For 7 films with (010) faces that contain arsenic, we compute the surface energy, band gap and ionisation energy with LDA, using GPAW, and collect the results in the table below.

```
crystal           crystal structure    film  surface energy (J/m²)  band gap (eV)  ionisation energy (eV)
AlIn3As4(010)                    Cm   4.2 Å                  0.589            1.5                    5.40
Ga3AlAs4(010)                    Cm   9.9 Å                  0.736            1.3                    5.40
Ga3AsP2(010)                   Imm2  17.5 Å                  0.977            0.8                    5.30
AlGa2In2As5(010)                 Cm   6.1 Å                  0.777            0.2                    5.24
GaIn2AsP2(010)                 Imm2  12.2 Å                  0.856            0.9                    5.10
Ga2InAs3(010)                  Imm2  18.3 Å                  0.770            0.6                    5.04
BaZn2As2(010)                  Pnma   6.3 Å                  0.785            0.5                    4.25
```

- The ionisation energy and the band gap mostly rise together: a higher ionisation energy usually comes with a larger band gap.
- The trend breaks for AlGa2In2As5(010) and Ga2InAs3(010). Although the ionisation energy of AlGa2In2As5(010) is higher (5.24 eV, compared with 5.04 eV for Ga2InAs3(010)), the band gap of AlGa2In2As5(010) is smaller (0.2 eV, compared with 0.6 eV).
- The mean ionisation energy is 5.35 eV for the 3 crystals that contain aluminium, compared with 4.92 eV for the rest of the table.